# Calculated elastic constant C11 and transverse speed of sound, crystals of three elements

This table holds elastic constant C11 and transverse speed of sound of 9 crystals of three elements. None of it is measured. I calculated everything with SevenNet-l3i5 in SevenNet.

```
crystal,C11 (GPa),transverse speed of sound (km/s)
Zr3C2N (I4/mmm),416,4.59
NaMgF3 (cubic perovskite),135,3.84
Zr2CO (R-3m),335,3.41
SmB5C (P4mm),328,3.37
V6NiSn (Pm-3),185,2.20
AlW4S8 (F-43m),137,2.11
MgPtSb (half-Heusler),117,1.79
RbIn6Ni4 (P-6m2),78,1.51
MnCdTe2 (R3m),54,1.47
```

Where the transverse speed of sound is higher, the elastic constant C11 is mostly higher as well. Compare NaMgF3 and SmB5C. The transverse speed of sound of NaMgF3 is higher (3.84 km/s against 3.37 km/s), but its elastic constant C11, 135 GPa, is lower than that of SmB5C, 328 GPa. The 3 crystals that contain carbon have a mean elastic constant C11 of 360 GPa. The others average 118 GPa.